Young's modulus and density for a set of crystals of space group Pm

Calculations with PET-OMAD-S in UPET gave the Young's modulus and density of 11 crystals of space group Pm, which are collected in this table.

\begin{tabular}{lrr}
\hline
crystal & Young's modulus (GPa) & density (g/cm³) \\
\hline
Ga3In2Sb3N8 & 80.5 & 6.404 \\
HfTi3Si2Ge2 & 204.5 & 6.950 \\
Zr3TiNb2N6 & 329.7 & 7.469 \\
HfSi3GeSnN8 & 130.5 & 5.313 \\
TiPdPt2Si3Ge & 143.8 & 9.537 \\
AlIn3Sb2As2 & 60.7 & 5.314 \\
ZnCd7TeSe3S4 & 44.8 & 5.303 \\
Zr2HfIn3C6 & 210.3 & 8.214 \\
Mg5Zn5Au2 & 53.4 & 6.585 \\
HfGe5N8 & 140.2 & 5.935 \\
TaNb3BiAsP2 & 195.1 & 9.466 \\
\hline
\end{tabular}

The density ranged from 5.303 g/cm³ for ZnCd7TeSe3S4 to 9.537 g/cm³ for TiPdPt2Si3Ge. Where the Young's modulus was higher, the density was usually higher too. Zr3TiNb2N6 and TiPdPt2Si3Ge went against this. With a Young's modulus of 329.7 GPa, Zr3TiNb2N6 exceeded TiPdPt2Si3Ge, at 143.8 GPa, yet the density of Zr3TiNb2N6 was 7.469 g/cm³ and thus lower than the 9.537 g/cm³ of TiPdPt2Si3Ge. A mean density of 7.985 g/cm³ was found for the 3 crystals that contain titanium, compared with 6.567 g/cm³ for the remaining ones.